Crystals of space group P6_222 and their calculated band gap, density and lattice parameter a

Calculations with LDA, carried out in GPAW, provide the band gap, density and lattice parameter a of the 13 crystals of space group P6_222 listed in the table below.

| crystal | band gap (eV) | density (g/cm³) | a (Å) |
|---|---|---|---|
| CO2 | 6.4 | 3.093 | 4.21 |
| CrSi2 | 0.3 | 5.253 | 4.34 |
| MoSi2 | 0.0 | 6.459 | 4.55 |
| WSi2 | 0.0 | 10.132 | 4.55 |
| WAs2 | 0.0 | 11.801 | 4.67 |
| TaSi2 | 0.0 | 9.322 | 4.74 |
| WGe2 | 0.0 | 12.451 | 4.76 |
| Al2W | 0.0 | 8.891 | 4.79 |
| BeF2 | 7.9 | 2.175 | 4.84 |
| SiO2 | 5.5 | 2.420 | 5.07 |
| TiO2 | 3.5 | 2.303 | 5.66 |
| SiS2 | 2.0 | 2.011 | 6.17 |
| SiSe2 | 0.9 | 3.384 | 6.58 |

Of the crystals in the table, WGe2 has the highest density (12.451 g/cm³) and SiS2 the lowest (2.011 g/cm³). On the whole, the density is lower where the band gap is larger. CO2 departs from this tendency: its band gap is larger than that of SiS2 (6.4 eV against 2.0 eV), yet its density is higher (3.093 g/cm³ against 2.011 g/cm³).